This table holds work function and mean nearest-neighbour distance of 8 films that contain indium, each computed with PBE using CP2K.

```
crystal           crystal structure                     film  work function (eV)  mean nearest-neighbour distance (Å)
In2Ni2PdSb2(001)                  –  10 Å, Pd at the surface                 4.5                               2.6431
In5Bi3P2(100)                     –   12 Å, P at the surface                 4.2                               2.8474
Ta3In(001)                        –  13 Å, In at the surface                 3.6                               2.8566
InSn2(001)                     P2_1                    9.0 Å                 3.9                               2.9847
In2Ni2CuSb2(001)                  –  10 Å, Cu at the surface                 4.4                               2.6122
InAlN2(11-20)                  R-3m                    9.2 Å                 4.7                               2.0006
ScIn2Se3(001)                     –   8 Å, In at the surface                 4.3                               2.7703
In2Cd(001)                        –   8 Å, In at the surface                 4.1                               3.2973
```

The mean nearest-neighbour distance ranges from 2.0006 Å for InAlN2(11-20) to 3.2973 Å for In2Cd(001). As a rule, though not without exceptions, a crystal with a larger work function has a smaller mean nearest-neighbour distance. Not every pair follows this. For In2Cd(001) the work function is 4.1 eV, for Ta3In(001) it is 3.6 eV, yet the mean nearest-neighbour distance of In2Cd(001), at 3.2973 Å, is larger than the 2.8566 Å of Ta3In(001).